Lattice parameter a and band gap across crystals of space group I4/mcm that contain selenium

Here are 9 crystals of space group I4/mcm that contain selenium. We calculated their lattice parameter a and band gap with PBEsol, using GPAW 26.7.0.

```
crystal,a (Å),band gap (eV)
CsInSe2,8.53,1.719
KInSe2,8.00,1.685
GaTlSe2,7.95,0.211
InSe,7.91,0.000
AlInSe2,7.60,0.000
NaGaSe2,7.52,1.543
NaPdPSe4,7.46,0.717
ZnPbSe2,7.39,0.000
Na3SeO4F,6.51,3.531
```

What about the band gap and the lattice parameter a? In this table I don't see a clear link between them. Split the table. The 3 crystals that contain sodium have a mean band gap of 1.930 eV. The others have 0.603 eV.